**Computed maximum zone-centre phonon frequency without LO shift and density for crystals that contain phosphorus**

With PET-MAD-S 1.6 in UPET 0.3.1, the maximum zone-centre phonon frequency without LO shift and density were calculated for 9 crystals that contain phosphorus. The table collects the results.

\begin{tabular}{lrrr}
\hline
crystal & structure & max. phonon at Γ, no LO shift (cm⁻¹) & density (g/cm³) \\
\hline
Zr2Ge2PF & P4mm & 341.1 & 6.148 \\
Cd2PbP2 & P-4m2 & 220.5 & 7.042 \\
Li2PbBiP & P4mm & 426.8 & 6.211 \\
Rb4PCl & P-6m2 & 167.4 & 3.143 \\
RbWP2F & P4/mmm & 382.9 & 5.880 \\
Hg2PbP2 & P-4m2 & 197.9 & 9.421 \\
In2B2PN3 & Cm & 1133.8 & 5.516 \\
SnP & rock salt & 68.9 & 5.816 \\
Ga5SbAs2P2 & Cm & 350.3 & 4.969 \\
\hline
\end{tabular}

Of all entries, In2B2PN3 has the highest maximum zone-centre phonon frequency without LO shift (1133.8 cm⁻¹) and SnP the lowest (68.9 cm⁻¹). Between maximum zone-centre phonon frequency without LO shift and density there is no evident trend across the listed crystals.